For 10 crystals of space group P4/mmm that contain nickel, the density and lattice parameter a were calculated with LAK, using VASP, and are listed below. Unlike the other columns, the mean atomic mass comes directly from the formula.

| crystal | density (g/cm³) | a (Å) | mean atomic mass (u) |
|---|---|---|---|
| NbAl2Ni4Mo | 7.405 | 4.21 | 60 |
| InNi2Au | 11.668 | 4.08 | 107 |
| NiRuSi4 | 5.323 | 3.87 | 45 |
| GaNi5As | 8.301 | 3.71 | 63 |
| AlNi5As | 7.574 | 3.68 | 56 |
| Ni5SiAs | 7.788 | 3.65 | 57 |
| TiAl4Ni15 | 7.489 | 3.59 | 52 |
| Ni3PtGe4 | 9.792 | 3.06 | 83 |
| LiNiO2 | 5.106 | 2.87 | 24 |
| Fe3Ni2Pt | 10.353 | 2.68 | 80 |

Of all entries, NbAl2Ni4Mo has the largest lattice parameter a (4.21 Å) and Fe3Ni2Pt the smallest lattice parameter a (2.68 Å). The table shows no clear relation between the mean atomic mass and the lattice parameter a.